## Work function and maximum atomic spin moment computed for films with (111) faces

19 films with (111) faces were calculated with PBE in Quantum ESPRESSO. The table gives their work function and maximum atomic spin moment.

| crystal | crystal structure | film | work function (eV) | max. spin moment of an atom (μB) |
|---|---|---|---|---|
| MnBe3B2(111) | – | 11 Å, Mn at the surface | 3.763 | 2.691 |
| TiBe3B2(111) | – | 11 Å, Ti at the surface | 3.829 | 0.378 |
| Ti3Ag(111) | Cu3Au type | 9.5 Å | 4.185 | 0.305 |
| Fe2Ag(111) | – | 7 Å, Fe at the surface | 4.336 | 3.172 |
| VAg3(111) | Cu3Au type | 9.5 Å | 4.337 | 2.806 |
| Ti2Al3(111) | – | 12 Å, Ti at the surface | 4.386 | 0.686 |
| FeW3(111) | – | 7 Å, Fe at the surface | 4.387 | 2.398 |
| CoRh(111) | – | 9 Å, Co at the surface | 4.690 | 2.106 |
| Fe3Cu3Pt2(111) | – | 9 Å, Cu at the surface | 4.706 | 2.904 |
| GaFe3(111) | Cu3Au type | 8.4 Å | 4.742 | 2.587 |
| Co2Ag(111) | – | 7 Å, Co at the surface | 4.756 | 2.039 |
| GaNi3(111) | Cu3Au type | 6.2 Å | 4.803 | 0.378 |
| Ag2Ru(111) | antifluorite | 14.4 Å | 4.812 | 1.720 |
| Fe3Pt(111) | Cu3Au type | 6.5 Å | 4.816 | 2.951 |
| FeSi2(111) | fluorite | 9.3 Å | 4.854 | 0.000 |
| Co(111) | fcc | 10.2 Å | 5.013 | 1.826 |
| FeNi3(111) | – | 8 Å, Ni at the surface | 5.014 | 2.967 |
| Co3W(111) | Cu3Au type | 8.3 Å | 5.126 | 0.693 |
| Ni3Pt(111) | Cu3Au type | 10.6 Å | 5.165 | 0.827 |

Sorting by work function gives no recognizable pattern in maximum atomic spin moment. The maximum atomic spin moment is largest for Fe2Ag(111) at 3.172 μB and smallest for FeSi2(111) at 0.000 μB.